# Mean nearest-neighbour distance and maximum zone-centre phonon frequency without LO shift for a set of crystals that contain tin

This table contains 11 crystals that contain tin. Their mean nearest-neighbour distance and maximum zone-centre phonon frequency without LO shift were computed with SevenNet-0 in SevenNet 0.13.0.

| crystal | structure | mean nearest-neighbour distance (Å) | max. phonon at Γ, no LO shift (cm⁻¹) |
|---|---|---|---|
| GeSn4Pb7 | Cm | 2.899 | 156.08 |
| Ge3SnTe3Se | Cm | 2.807 | 171.05 |
| Zn3Sn2O5 | R3m | 2.057 | 500.05 |
| SrTi2SnO6 | P4/mmm | 2.133 | 671.97 |
| Mg2HfSnO6 | R3 | 2.052 | 682.11 |
| SnSiO3 | R32 | 1.911 | 750.41 |
| WGe2SnO8 | P2/m | 1.951 | 758.36 |
| Nd2NiSnO6 | P4/mmm | 2.121 | 768.42 |
| Si5Ge2SnC4 | P3m1 | 1.987 | 844.92 |
| ZrSiSn2O8 | P3m1 | 1.804 | 1069.10 |
| SnSiO4 | P6_3 | 1.680 | 1107.05 |

Crystals with a larger mean nearest-neighbour distance tend to have a lower maximum zone-centre phonon frequency without LO shift. The tendency is not followed by Nd2NiSnO6 and Mg2HfSnO6. Although the mean nearest-neighbour distance of Nd2NiSnO6 is larger (2.121 Å against 2.052 Å), its maximum zone-centre phonon frequency without LO shift is higher than that of Mg2HfSnO6 (768.42 cm⁻¹ against 682.11 cm⁻¹). The maximum zone-centre phonon frequency without LO shift ranges from 156.08 cm⁻¹ for GeSn4Pb7 to 1107.05 cm⁻¹ for SnSiO4.